For 11 point defects in crystals that contain platinum, the change in volume per atom and distance to the site's neighbours were calculated with MACE-MPA-0 using MACE 0.3.16, and the results are collected in the table.

\begin{tabular}{lrrrr}
\hline
crystal & crystal structure & defect & change in volume (\%) & mean distance to neighbours (Å) \\
\hline
Ni5Pt3Si8 & Pm & Au-doped, cell of 32 atoms & 2.22 & 2.6724 \\
PtIrMo6 & Pm-3 & Pb-doped, cell of 32 atoms & 1.31 & 2.8728 \\
FeCo3Ni3Pt & Pmm2 & 8.33\% Ir & 1.16 & 2.5927 \\
BaPt & NiAs type & 6.25\% Al & 0.93 & 2.4761 \\
Pt3Sn4 & R-3m & 6.25\% Pb & 0.76 & 2.9681 \\
FeCoNiPt & Pmmm & 25\% Au, −1\% biaxial strain in the (001) plane & 0.65 & 2.6268 \\
Ga3Pt5 & Cmmm & Si-doped, cell of 32 atoms & 0.44 & 2.7912 \\
Ni3PtSi4 & P4mm & 8.33\% Co & -0.09 & 2.5078 \\
BaPt5 & P6/mmm & 3.33\% Zn & -0.19 & 2.6826 \\
TiPt & Pmma & Co-doped, cell of 32 atoms & -0.90 & 2.7464 \\
Pd4Pt2Si2Ge & Amm2 & Fe-doped, cell of 36 atoms & -1.17 & 2.3794 \\
\hline
\end{tabular}

The values did not reveal any clear link between the distance to the site's neighbours and the change in volume per atom. The distance to the site's neighbours ranged from 2.3794 Å for Fe-doped Pd4Pt2Si2Ge to 2.9681 Å for Pt3Sn4 with 6.25% Pb, so these two crystals had the smallest and the largest distance to the site's neighbours in the set. A mean distance to the site's neighbours of 2.5199 Å was found for the 3 crystals that contain silicon, and one of 2.7196 Å for all others.